# Computed formation energy and density of selected crystals that contain lithium

Listed below are the calculated formation energy and density of 15 crystals that contain lithium. The calculations were done with PBEsol in GPAW.

```
crystal      structure  formation energy (eV/atom)  density (g/cm³)
LiBr          wurtzite                      −1.662              2.9
LiAlBr4           Cmmm                      −1.351              3.9
NaLiS3          Cmc2_1                      −0.730              2.1
NaLi3S6             Cm                      −0.727              2.1
LiGa2AgSe4         I-4                      −0.649              5.0
NaLi5Bi2          P3m1                      −0.510              4.4
LiIn         CsCl type                      −0.309              5.4
LiZnFe2As2        P4mm                      −0.292              6.7
Li2MgPb       P6_3/mmc                      −0.263              4.6
Li4Ga4SiGe3      P-43m                      −0.220              4.4
LiAuSb          P4/nmm                      −0.192              8.2
Li2Mn3Te4           Cm                      −0.192              5.0
LiIn2Bi        Heusler                      −0.097              7.1
Li4SiSnSb4        Amm2                      −0.061              4.7
Li2TiTa           Pmm2                       0.349              6.0
```

In most cases, a higher formation energy goes together with a higher density. A comparison of Li4SiSnSb4 with LiZnFe2As2 runs against this tendency: Li4SiSnSb4 has a higher formation energy (−0.061 eV/atom against −0.292 eV/atom), and yet its density, 4.7 g/cm³, is lower than the 6.7 g/cm³ of LiZnFe2As2. The mean density is 2.9 g/cm³ for the 3 crystals that contain sodium and 5.3 g/cm³ for all other entries.